This table covers 12 crystals that contain lead. Their formation energy, maximum zone-centre phonon frequency without LO shift, density and minimum optical phonon frequency were calculated with r2SCAN using the unnamed code.

```
crystal,formation energy (eV/atom),"max. phonon at Γ, no LO shift (cm⁻¹)",density (g/cm³),min. optical phonon at Γ (cm⁻¹)
SnPb (R-3m),0.1319,72,9.2,26
MgPb2TeO6 (Fm-3m),-1.6167,770,8.6,-104
Ba2TiPbO6 (P4/mmm),-2.6260,689,7.3,-310
ZnCdPbO4 (Pmma),-1.2652,606,7.9,50
CsRbPb2Br6 (Pmn2_1),-1.5990,150,5.0,19
Sn5PbSe6 (C2/m),-0.4535,144,6.4,-50
SnPb3Se2S2 (Pmmm),-0.5988,197,7.2,-98
ZrTiPb2O6 (P4/mmm),-2.5794,744,8.1,-226
SnPb3O (Pm-3m),-0.3094,69,9.8,-61
Ba2SnPbO6 (Fm-3m),-2.1845,713,7.7,-165
Al7Pb (P4/mmm),0.1910,316,4.5,70
Lu3PbS4 (Pm-3m),-1.5864,242,8.5,34
```

- The formation energy and the minimum optical phonon frequency mostly rise together in this table.
- SnPb3O runs against this tendency: its formation energy of -0.3094 eV/atom is higher than that of Lu3PbS4 (-1.5864 eV/atom), yet its minimum optical phonon frequency, -61 cm⁻¹, is lower than the 34 cm⁻¹ of Lu3PbS4.
- Split by whether they contain oxygen, the crystals give mean formation energies of -1.7635 eV/atom for the 6 that do and -0.6525 eV/atom for the others.
- Al7Pb shows the highest formation energy in the table (0.1910 eV/atom), while Ba2TiPbO6 shows the lowest (-2.6260 eV/atom).

A negative value in the phonon table marks an imaginary frequency. The presence of one means this form of the structure is not stable.